For 9 films with (001) faces that contain oxygen we list here the surface energy and mean nearest-neighbour distance, which were obtained from calculations with MACE-MPA-0, carried out in MACE.

```
crystal	crystal structure	film	surface energy (J/m²)	mean nearest-neighbour distance (Å)
LaLuO3(001)	P2_1/m	13.3 Å	1.7	2.2251
ZnO(001)	rock salt	4.3 Å	0.6	2.1675
Sr2CuO3(001)	Immm	6.4 Å	0.5	2.1547
SrRuO3(001)	Pnma	8.3 Å	1.1	2.0587
HfO2(001)	Pbca	10.1 Å	1.5	2.0491
SrCuO2(001)	Cmcm	6.0 Å	0.8	2.0417
BaMoO4(001)	I4_1/a	6.3 Å	0.4	1.9599
MgGeO3(001)	Pnma	9.9 Å	1.2	1.9208
TiFe2O5(001)	Cmcm	5.1 Å	1.0	1.8765
```

As far as this set of crystals is concerned, the mean nearest-neighbour distance gives no clear indication of the surface energy. With respect to mean nearest-neighbour distance, HfO2(001) and SrCuO2(001) are almost alike, at 2.0491 Å and 2.0417 Å, yet the surface energy is 1.5 J/m² for the one and 0.8 J/m² for the other. The highest surface energy in the table belongs to LaLuO3(001) and the lowest to BaMoO4(001), the two values being 1.7 J/m² and 0.4 J/m².